## Crystals of space group P4/mmm compared by Drude plasma energy, elastic constant C33 and product of resistivity and mean free path

The table below lists the Drude plasma energy, elastic constant C33 and product of resistivity and mean free path of 11 crystals of space group P4/mmm, all calculated with PBE in VASP.

| crystal | Drude plasma energy (eV) | C33 (GPa) | resistivity × mean free path (×10⁻¹⁶ Ω m²) |
|---|---|---|---|
| CaCuO2 | 4.208 | 178.54 | 18.94 |
| Al2NiRh | 5.198 | 226.70 | 11.17 |
| TaCu2Ru | 4.417 | 236.95 | 11.14 |
| PdPt | 7.369 | 258.52 | 4.27 |
| FeNi | 6.333 | 290.53 | 7.23 |
| Al2RhIr | 4.553 | 301.92 | 17.70 |
| FePt | 6.516 | 303.84 | 7.77 |
| TiNbRu2 | 4.691 | 314.23 | 9.79 |
| Al2CoRu | 5.080 | 317.45 | 9.97 |
| Al3RhIr2 | 4.279 | 329.06 | 21.81 |
| TiNbB2 | 6.076 | 460.84 | 9.25 |

In this table the Drude plasma energy and the elastic constant C33 show no clear relation to each other. The elastic constant C33 ranges from 178.54 GPa for CaCuO2 to 460.84 GPa for TiNbB2.